Change in volume per atom, density of states near the Fermi level, substitution energy and distance to the site's neighbours of point defects in crystals that contain barium

The table lists change in volume per atom, density of states near the Fermi level, substitution energy and distance to the site's neighbours for 7 point defects in crystals that contain barium. All values were calculated with PBE in Quantum ESPRESSO.

| crystal | crystal structure | defect | change in volume (%) | DOS within 0.4 eV of the Fermi level (states/eV per atom) | substitution energy (eV) | mean distance to neighbours (Å) |
|---|---|---|---|---|---|---|
| Ba2FeMoO6 | Fm-3m | Ta-doped, cell of 40 atoms | 0.6 | 0.2 | −2.96 | 2.013 |
| BaGa2H2 | P-3m1 | O-doped, cell of 30 atoms | 3.1 | 0.1 | −2.86 | 1.936 |
| Ba2TiNbO6 | P4/mmm | Sr-doped, cell of 30 atoms | −0.9 | 0.2 | −0.11 | 2.854 |
| Ba5Al5Pb | P-6m2 | Sr-doped, cell of 33 atoms | −1.0 | 0.5 | −0.05 | 3.497 |
| BaHg | CsCl type | Zn-doped, cell of 32 atoms | −0.4 | 0.8 | 0.75 | 3.619 |
| BaPtSi | P2_13 | Au-doped, cell of 24 atoms | 0.7 | 0.3 | 0.85 | 2.502 |
| Ba2ZrNbO6 | Fm-3m | Sb-doped, cell of 40 atoms | 3.2 | 0.1 | 4.63 | 2.222 |

Sorting by distance to the site's neighbours roughly reverses the order by change in volume per atom. The crystals with a larger distance to the site's neighbours mostly show a smaller change in volume per atom. The trend fails for Zn-doped BaHg and Sr-doped Ba2TiNbO6. By distance to the site's neighbours, Zn-doped BaHg is ahead: 3.619 Å against 2.854 Å. By change in volume per atom, the result is larger for Zn-doped BaHg: −0.4 % against −0.9 %. For change in volume per atom, Sb-doped Ba2ZrNbO6 leads with 3.2 %. Sr-doped Ba5Al5Pb comes last with −1.0 %. Defects are treated as neutral. The reference for exchanged atoms is the pure elements.